The table lists the gap between filled and empty levels and defect formation energy of 8 point defects in crystals that contain hafnium, calculated with PBEsol in GPAW.

| crystal | crystal structure | defect | gap between filled and empty levels (eV) | defect formation energy (eV) |
|---|---|---|---|---|
| HfS2 | – | S-on-Hf antisite, sheet, cell of 36 atoms | 1.1 | 6.5 |
| ZrHfO4 | Pmmn | Hf vacancy, cell of 47 atoms | 0.0 | 17.0 |
| HfGe2N4 | R3m | Hf vacancy (6-fold site), cell of 27 atoms | 0.0 | 11.0 |
| ZrHfGe2O8 | P422 | Zr-on-Ge antisite, cell of 24 atoms | 3.5 | −4.9 |
| HfTi3O8 | P2/m | Ti vacancy (site 1 of 2), cell of 23 atoms | 0.0 | 14.2 |
| HfZnO3 | R32 | O interstitial, cell of 41 atoms | 3.4 | 0.9 |
| ZrHf3O8 | P-42m | Hf vacancy (site 2 of 2), cell of 23 atoms | 0.2 | 16.5 |
| HfNbS4 | – | Nb-on-Hf antisite, sheet, cell of 36 atoms | 0.0 | 1.2 |

Where the gap between filled and empty levels is larger, the defect formation energy is mostly lower. One exception: the Hf vacancy in ZrHf3O8 has a larger gap between filled and empty levels than the Nb-on-Hf antisite in HfNbS4 (0.2 eV against 0.0 eV), while its defect formation energy is higher (16.5 eV against 1.2 eV).

Each defect is neutral, and its energy assumes that atoms are exchanged with the pure elements.